# How films that contain antimony compare: band gap and surface energy

PySCF 2.15.1 was used to compute the band gap and surface energy of 8 films that contain antimony with PBEsol. The table collects the results.

```
crystal,crystal structure,film,band gap (eV),surface energy (J/m²)
SnSb(100),I-4m2,8.9 Å,0.00,0.37
In2SbAs(11-20),R3m,8.9 Å,0.73,0.42
Al2SbP(11-20),P3m1,12.3 Å,0.76,0.50
InAlSb2(11-20),R3m,6.7 Å,0.00,0.52
Al3Sb2P(100),Cmc2_1,12.5 Å,1.13,0.60
Al5SbAs4(100),I-4m2,8.2 Å,0.66,0.73
Al3SbAs2(010),Imm2,6.2 Å,0.00,0.81
LaInRh2Sb(100),I4mm,4.4 Å,0.00,0.99
```

The surface energy and the band gap show no clear link in this table.